For 9 crystals that contain bismuth, we calculated the linear thermal expansion coefficient at 300 K, elastic constant C33 and entropy at 298 K with PET-OMAD-S, using UPET. The results are collected in the following table. Keep in mind that the mean atomic mass comes from the chemical formula, not from the calculations.

| crystal | structure | mean atomic mass (u) | linear thermal expansion at 300 K (×10⁻⁶/K) | C33 (GPa) | entropy at 298 K (J/(K·mol of atoms)) |
|---|---|---|---|---|---|
| BiPO4 | I4_1/a | 51 | 11.2 | 187 | 19.60 |
| AlBiO3 | R3c | 57 | 5.9 | 231 | 20.45 |
| BiVO4 | I4_1/a | 54 | 11.8 | 179 | 23.07 |
| LuBi2ClO4 | P4/mmm | 87 | 14.5 | 103 | 27.00 |
| LuBi2BrO4 | P4/mmm | 92 | 17.7 | 99 | 28.67 |
| Ga2BiP | I-42d | 95 | 6.8 | 79 | 36.74 |
| KBiS2 | R-3m | 78 | 21.3 | 66 | 38.25 |
| Sr2CaBi2 | P-3m1 | 127 | 14.2 | 39 | 48.57 |
| KSnBi | P6_3mc | 122 | 20.9 | 29 | 51.02 |

The elastic constant C33 and the entropy at 298 K tend to move in opposite directions: where the elastic constant C33 is higher, the entropy at 298 K is usually lower. An exception: AlBiO3 has an elastic constant C33 of 231 GPa and BiPO4 one of 187 GPa, so the elastic constant C33 of AlBiO3 is higher. Even so, the entropy at 298 K of AlBiO3 (20.45 J/(K·mol of atoms)) is higher than that of BiPO4 (19.60 J/(K·mol of atoms)).